Mean nearest-neighbour distances across crystals of space group Pmn2_1 that contain silicon

The values in this table are mean nearest-neighbour distances for 8 crystals of space group Pmn2_1 that contain silicon, calculated in GPAW at the PBE level. Unlike the other columns, the mean atomic mass does not depend on the calculations. It is given by the formula.

```
crystal   mean atomic mass (u)  mean nearest-neighbour distance (Å)
PdPtSi2                   89.4                               2.4503
CoAgSi2                   55.7                               2.3532
CoAuSi2                   78.0                               2.3619
CoCuSi2                   44.7                               2.2983
TiNiSi2                   40.7                               2.4248
PdPtSiGe                 100.6                               2.4736
CoNiSi2                   43.4                               2.2818
SnSiO4                    35.1                               1.8785
```

- The largest mean nearest-neighbour distance in the table belongs to PdPtSiGe (2.4736 Å), and the smallest to SnSiO4 (1.8785 Å).
- The mean nearest-neighbour distance and the mean atomic mass broadly move together here. A larger mean nearest-neighbour distance usually means a higher mean atomic mass, though not in every case.
- TiNiSi2 and CoAgSi2 are a case where the trend breaks. Although TiNiSi2 has the larger mean nearest-neighbour distance, at 2.4248 Å versus 2.3532 Å, its mean atomic mass is lower, at 40.7 u versus 55.7 u.
- The mean nearest-neighbour distance increases step by step along CoCuSi2 2.2983 Å, CoAgSi2 2.3532 Å, CoAuSi2 2.3619 Å, where one element goes down the group.